Comparison of sheets that contain selenium by minimum direct gap, ionisation energy and electron affinity

The table lists the minimum direct gap, ionisation energy and electron affinity of 9 sheets that contain selenium, calculated with MS2 in VASP 6.6.1. The crystal structures had been relaxed beforehand with PBE+D3(BJ).

<table>
<tr><th>crystal</th><th>form</th><th>minimum direct gap (eV)</th><th>ionisation energy (eV)</th><th>electron affinity (eV)</th></tr>
<tr><td>MoSeS</td><td>2 layers</td><td>1.7</td><td>4.780</td><td>3.75</td></tr>
<tr><td>BiSbTe2Se</td><td>2 layers</td><td>0.5</td><td>4.938</td><td>4.49</td></tr>
<tr><td>MoSe2</td><td>4 layers</td><td>1.5</td><td>5.132</td><td>4.16</td></tr>
<tr><td>WMoSe2S2</td><td>single layer</td><td>1.6</td><td>5.575</td><td>3.97</td></tr>
<tr><td>ZnPbSe2</td><td>4 layers</td><td>1.0</td><td>5.629</td><td>4.73</td></tr>
<tr><td>ZrHfSe4</td><td>2 layers</td><td>0.5</td><td>5.716</td><td>5.21</td></tr>
<tr><td>ZrSe2</td><td>4 layers</td><td>1.3</td><td>5.755</td><td>5.33</td></tr>
<tr><td>GeSn2Se6</td><td>2 layers</td><td>0.8</td><td>6.002</td><td>5.40</td></tr>
<tr><td>SnSe2</td><td>2 layers</td><td>1.2</td><td>6.146</td><td>5.21</td></tr>
</table>

The ionisation energy ranges from 4.780 eV for MoSeS to 6.146 eV for SnSe2. Ordered by ionisation energy, the crystals fall roughly into the same order of electron affinity. The trend does not hold for WMoSe2S2 relative to BiSbTe2Se. The ionisation energy is higher for WMoSe2S2 (5.575 eV) than for BiSbTe2Se (4.938 eV), while the electron affinity is smaller for WMoSe2S2 (3.97 eV) than for BiSbTe2Se (4.49 eV). Splitting the table into the 3 crystals that contain molybdenum and the rest gives a mean ionisation energy of 5.162 eV for the first group and 5.698 eV for the second.